Calculated gap between filled and empty levels and maximum atomic spin moment for point defects in crystals that contain fluorine

Using LDA in CP2K, the gap between filled and empty levels and maximum atomic spin moment were calculated for 11 point defects in crystals that contain fluorine, and the results are tabulated below. The geometries used were relaxed with PBEsol in advance.

| crystal | crystal structure | defect | gap between filled and empty levels (eV) | max. spin moment of an atom (μB) |
|---|---|---|---|---|
| AlF3 | R-3c | Co-doped, cell of 32 atoms | 0.000 | 3.168 |
| CaF2 | fluorite | Ca vacancy, cell of 23 atoms | 0.000 | 0.194 |
| CsCaF3 | cubic perovskite | Cs vacancy, cell of 34 atoms | 0.000 | 0.057 |
| PH4F | P6_3mc | Se-doped, cell of 36 atoms | 0.000 | 0.902 |
| RbKMg2F6 | P4/mmm | F vacancy (site 1 of 3), cell of 29 atoms | 0.044 | 0.503 |
| KMgF3 | cubic perovskite | Hg-doped, cell of 35 atoms | 0.145 | 0.778 |
| SnF2 | P4_12_12 | Sb-doped, cell of 24 atoms | 0.170 | 0.820 |
| NaAgF2 | Pm | 8.33% O | 0.203 | 0.407 |
| SnPbF4 | C222_1 | In-doped, cell of 24 atoms | 0.248 | 0.749 |
| CsHClF | Ima2 | Se-doped, cell of 32 atoms | 0.290 | 0.861 |
| ZnF2 | P4_2/mnm | F interstitial, cell of 25 atoms | 0.406 | 0.449 |

No clear link between the gap between filled and empty levels and the maximum atomic spin moment appears in these data.